This table gathers calculated density of states near the Fermi level and work function for 11 films with (110) faces. The calculations were done in SIESTA 5.4.2 with vdW-DF. Before these calculations, the structures were relaxed with a different method, PBEsol.

| crystal | crystal structure | film | DOS within 0.2 eV of the Fermi level (states/eV per atom) | work function (eV) |
|---|---|---|---|---|
| RuOsB4(110) | Pmm2 | 9.7 Å | 0.318 | 5.33 |
| AlNi(110) | – | 12 Å, Al at the surface | 0.468 | 4.58 |
| TiN(110) | rock salt | 5.9 Å | 0.497 | 3.11 |
| AlGaNi2(110) | – | 8 Å, Ga at the surface | 0.527 | 4.57 |
| Fe3Co2Ni(110) | P4/mmm | 8.0 Å | 0.702 | 4.59 |
| Fe2PdPt(110) | Pmmm | 6.5 Å | 0.836 | 4.85 |
| FeNi(110) | P4/mmm | 10.5 Å | 0.885 | 4.42 |
| AlFeNi2(110) | – | 8 Å, Fe at the surface | 0.890 | 4.31 |
| La2Ni3(110) | Cmce | 8.8 Å | 1.004 | 2.34 |
| LuAlNiRe(110) | F-43m | 8.9 Å | 1.006 | 2.84 |
| Ni4W(110) | I4/m | 4.0 Å | 1.202 | 4.04 |

Ni4W(110) has the highest density of states near the Fermi level here, 1.202 states/eV per atom, while RuOsB4(110) has the lowest density of states near the Fermi level, 0.318 states/eV per atom. As a rule of thumb for this table, the work function is smaller in crystals whose density of states near the Fermi level is higher.

Not every pair fits. Fe2PdPt(110) has a density of states near the Fermi level of 0.836 states/eV per atom and TiN(110) one of 0.497 states/eV per atom, so the density of states near the Fermi level of Fe2PdPt(110) is higher, but the work function of Fe2PdPt(110) is larger: 4.85 eV, compared with 3.11 eV for TiN(110). If we split the table, the 8 crystals that contain nickel come to a mean density of states near the Fermi level of 0.836 states/eV per atom, compared with 0.550 states/eV per atom for the others.